**The Poisson's ratio, elastic constant C13, maximum zone-centre phonon frequency without LO shift and Young's modulus of crystals that contain mercury**

The following table gives the Poisson's ratio, elastic constant C13, maximum zone-centre phonon frequency without LO shift and Young's modulus of 9 crystals that contain mercury. Every value in it was calculated with PET-OMat-S+D3(BJ) in UPET 0.3.1.

| crystal | structure | Poisson's ratio | C13 (GPa) | max. phonon at Γ, no LO shift (cm⁻¹) | Young's modulus (GPa) |
|---|---|---|---|---|---|
| HgCdTe2 | P3m1 | 0.359 | 27 | 144.1 | 34.1 |
| Hg5TeSe4 | I-4m2 | 0.368 | 41 | 161.5 | 36.4 |
| HgPbSe2 | P3m1 | 0.383 | 17 | 168.2 | 18.9 |
| ZnHg2Se3 | I-4m2 | 0.355 | 46 | 199.4 | 45.1 |
| Cu2HgGeTe4 | I-42m | 0.347 | 45 | 227.1 | 48.1 |
| ZnHg2SeS2 | P3m1 | 0.354 | 42 | 287.5 | 48.9 |
| Zn3HgSeS3 | R3m | 0.331 | 42 | 301.3 | 67.9 |
| MgZn3Hg2Se6 | P31m | 0.341 | 37 | 309.6 | 51.1 |
| Zn2HgS3 | R3m | 0.330 | 47 | 338.2 | 69.4 |

If I compare two crystals from the table, the one with the higher Young's modulus more often than not has the higher maximum zone-centre phonon frequency without LO shift. Compare HgCdTe2 and HgPbSe2. The Young's modulus is 34.1 GPa for HgCdTe2 and 18.9 GPa for HgPbSe2, the maximum zone-centre phonon frequency without LO shift 144.1 cm⁻¹ and 168.2 cm⁻¹. Here the crystal with the higher Young's modulus has the lower maximum zone-centre phonon frequency without LO shift, contrary to the trend. Among the 5 crystals that contain zinc, the maximum zone-centre phonon frequency without LO shift averages 287.2 cm⁻¹. Among the others it averages 175.2 cm⁻¹. The maximum zone-centre phonon frequency without LO shift ranges from 144.1 cm⁻¹ for HgCdTe2 up to 338.2 cm⁻¹ for Zn2HgS3.